The table lists maximum gap near the Fermi level, change in volume per atom and distance to the site's neighbours for 13 point defects in crystals that contain aluminium. I calculated every value with PBEsol, running the unnamed code.

```json
[
  {"crystal": "ZnAl2O4", "crystal structure": "spinel", "defect": "P-doped, cell of 28 atoms", "max. gap near the Fermi level (eV)": 1.60, "change in volume (%)": 5.5, "mean distance to neighbours (Å)": 2.27},
  {"crystal": "AlAs", "crystal structure": "zinc blende", "defect": "12.5% Bi", "max. gap near the Fermi level (eV)": 0.61, "change in volume (%)": 4.4, "mean distance to neighbours (Å)": 2.63},
  {"crystal": "AlAgO2", "crystal structure": "R-3m", "defect": "Cd-doped, cell of 28 atoms", "max. gap near the Fermi level (eV)": 1.53, "change in volume (%)": 4.2, "mean distance to neighbours (Å)": 2.21},
  {"crystal": "LaAlO3", "crystal structure": "R-3c", "defect": "25% Ru", "max. gap near the Fermi level (eV)": 1.85, "change in volume (%)": 3.3, "mean distance to neighbours (Å)": 2.01},
  {"crystal": "AlCu2BS4", "crystal structure": "I-4", "defect": "Sn-doped, cell of 32 atoms", "max. gap near the Fermi level (eV)": 0.61, "change in volume (%)": 2.8, "mean distance to neighbours (Å)": 2.54},
  {"crystal": "AlCuSe2", "crystal structure": "I-42d", "defect": "Cd-doped, cell of 40 atoms", "max. gap near the Fermi level (eV)": 0.77, "change in volume (%)": 2.7, "mean distance to neighbours (Å)": 2.63},
  {"crystal": "AlInAsP", "crystal structure": "Pmm2", "defect": "Se-doped, cell of 32 atoms", "max. gap near the Fermi level (eV)": 0.88, "change in volume (%)": 1.3, "mean distance to neighbours (Å)": 2.64},
  {"crystal": "AlGa2Sb3", "crystal structure": "C222_1", "defect": "12.5% Mg", "max. gap near the Fermi level (eV)": 0.32, "change in volume (%)": 1.2, "mean distance to neighbours (Å)": 2.75},
  {"crystal": "GaAlP2", "crystal structure": "P3m1", "defect": "Cd-doped, cell of 36 atoms", "max. gap near the Fermi level (eV)": 1.40, "change in volume (%)": 0.9, "mean distance to neighbours (Å)": 2.49},
  {"crystal": "AlGa3As2P2", "crystal structure": "Cm", "defect": "Ge-doped, cell of 32 atoms", "max. gap near the Fermi level (eV)": 1.05, "change in volume (%)": 0.7, "mean distance to neighbours (Å)": 2.45},
  {"crystal": "Al2PbO4", "crystal structure": "Ama2", "defect": "Ge-doped, cell of 42 atoms", "max. gap near the Fermi level (eV)": 3.71, "change in volume (%)": 0.4, "mean distance to neighbours (Å)": 1.77},
  {"crystal": "Al2GaIn2P5", "crystal structure": "R3m", "defect": "Si-doped, cell of 40 atoms", "max. gap near the Fermi level (eV)": 0.89, "change in volume (%)": -1.7, "mean distance to neighbours (Å)": 2.29},
  {"crystal": "AlGaIn2P4", "crystal structure": "Cm", "defect": "6.25% C", "max. gap near the Fermi level (eV)": 1.03, "change in volume (%)": -3.4, "mean distance to neighbours (Å)": 2.08}
]
```

Ge-doped Al2PbO4 has the largest maximum gap near the Fermi level in the table, at 3.71 eV, and AlGa2Sb3 with 12.5% Mg the smallest, at 0.32 eV. Broadly speaking, a crystal with a larger distance to the site's neighbours has a smaller maximum gap near the Fermi level, but the pattern is not strict. Against this, Se-doped AlInAsP has a larger distance to the site's neighbours than Sn-doped AlCu2BS4 (2.64 Å against 2.54 Å), while its maximum gap near the Fermi level is larger: 0.88 eV against 0.61 eV. Averaged over the 4 crystals that contain oxygen, the maximum gap near the Fermi level comes to 2.17 eV. For the rest it is 0.84 eV.